Calculated work function and density of states near the Fermi level for films with (001) faces

The numbers in this table are calculated, not measured: work function and density of states near the Fermi level for 12 films with (001) faces, from WC runs in SIESTA. Before these calculations, all structures had been relaxed with PBE.

| crystal | crystal structure | film | work function (eV) | DOS within 0.2 eV of the Fermi level (states/eV per atom) |
|---|---|---|---|---|
| NiS2(001) | Pnma | 11.1 Å | 5.02 | 0.664 |
| NiPdGe(001) | P4/nmm | 6.3 Å | 4.40 | 0.135 |
| TiC(001) | – | 9 Å, Ti at the surface | 4.37 | 0.172 |
| VW2Si6(001) | Fmmm | 6.8 Å | 4.44 | 0.734 |
| HfNbO4(001) | I4_1/a | 7.8 Å | 3.68 | 0.844 |
| WSiGe(001) | C2/m | 18.3 Å | 4.80 | 0.370 |
| ScAu2(001) | I4/mmm | 4.4 Å | 4.30 | 0.753 |
| ZrTiC2(001) | – | 9 Å, Zr at the surface | 3.43 | 0.210 |
| PdSi(001) | P2_13 | 7.3 Å | 4.65 | 0.335 |
| Ti3CN2(001) | Immm | 13.6 Å | 2.70 | 0.391 |
| In2Ni3Sb2(001) | C2/m | 15.4 Å | 4.34 | 0.581 |
| NiSi(001) | Pnma | 11.2 Å | 4.32 | 0.386 |

HfNbO4(001) comes out with the highest density of states near the Fermi level, 0.844 states/eV per atom. The lowest density of states near the Fermi level belongs to NiPdGe(001), at 0.135 states/eV per atom. In this table, density of states near the Fermi level and work function don't show any clear relation.